Results for crystals that contain palladium: maximum atomic spin moment and degree of spin polarisation near the Fermi level

We consider 14 crystals that contain palladium. Their maximum atomic spin moment and degree of spin polarisation near the Fermi level were computed in SIESTA 5.4.2 at the PBE level and are listed below. The geometries were not relaxed with the same method. They had been relaxed with PBEsol in advance. The mean atomic mass is not a result of the calculations. It follows directly from the formula.

```
crystal	structure	max. spin moment of an atom (μB)	degree of spin polarisation (%)	mean atomic mass (u)
FeCoPd2	Heusler	3.18	87.1	82
FePd	CsCl type	3.15	82.6	81
CoNi4Pd5	P-6m2	1.92	81.7	83
Co2Ni2PdPt	P3m1	1.82	72.4	89
MnCoNi3Pd3	P-4m2	3.63	71.1	76
Fe3CoPd2	P3m1	2.81	65.1	73
Mn3FeNiPd3	Imm2	3.73	64.6	75
Fe3Pd2	I4/mmm	2.97	62.0	76
GaCo6PdN2	P4/mmm	1.42	58.9	56
FePd	P4/mmm	2.93	58.6	81
Ni2PdPt2	Imm2	0.82	57.3	123
AlNi6Pd	P4/mmm	0.43	54.4	61
MnPdSb	half-Heusler	4.12	52.1	94
FePd3	Cu3Au type	3.37	47.5	94
```

The degree of spin polarisation near the Fermi level spans a range from 47.5 % for FePd3 to 87.1 % for FeCoPd2. No clear connection between the degree of spin polarisation near the Fermi level and the mean atomic mass can be seen here.